## Crystals of space group R-3m that contain oxygen: minimum optical phonon frequency, elastic constant C11 and elastic constant C12

The following table gives calculated values of minimum optical phonon frequency, elastic constant C11 and elastic constant C12 for 10 crystals of space group R-3m that contain oxygen. All calculations used SevenNet-0 and were run in SevenNet 0.13.0.

| crystal | min. optical phonon at Γ (cm⁻¹) | C11 (GPa) | C12 (GPa) |
|---|---|---|---|
| Pb2TeO | −79 | 57 | 72 |
| KSbO2 | −195 | 104 | 36 |
| KBiO2 | −41 | 113 | 36 |
| Rb2Al2SO3 | −114 | 141 | 57 |
| KAsO2 | −301 | 179 | 71 |
| ZnCd4O5 | 51 | 189 | 125 |
| ErTaS2O2 | −148 | 259 | 203 |
| Mg4ZnO5 | 101 | 264 | 87 |
| Mg3ZnSi2O8 | 132 | 310 | 113 |
| Zr3NbO8 | 92 | 328 | 143 |

Compare ErTaS2O2 and Mg4ZnO5. Their elastic constants C11 are close (259 GPa and 264 GPa), while their elastic constants C12 are not (203 GPa and 87 GPa). A higher elastic constant C11 mostly goes with a higher elastic constant C12 in this table. An exception: KBiO2 has a higher elastic constant C11 than Pb2TeO (113 GPa and 57 GPa), but the elastic constant C12 of KBiO2, 36 GPa, is lower than that of Pb2TeO, 72 GPa. Another counterexample follows from the values for Mg4ZnO5 and ZnCd4O5. The elastic constant C11 is 264 GPa for Mg4ZnO5 and 189 GPa for ZnCd4O5, and the elastic constant C12 is 87 GPa for Mg4ZnO5 and 125 GPa for ZnCd4O5, so Mg4ZnO5 has the higher elastic constant C11 but its elastic constant C12 is lower. The 3 crystals that contain potassium have a mean elastic constant C12 of 48 GPa. The others have a mean of 114 GPa. Negative entries in the phonon table are to be read as imaginary frequencies. An imaginary frequency indicates that the structure, as given, is not stable.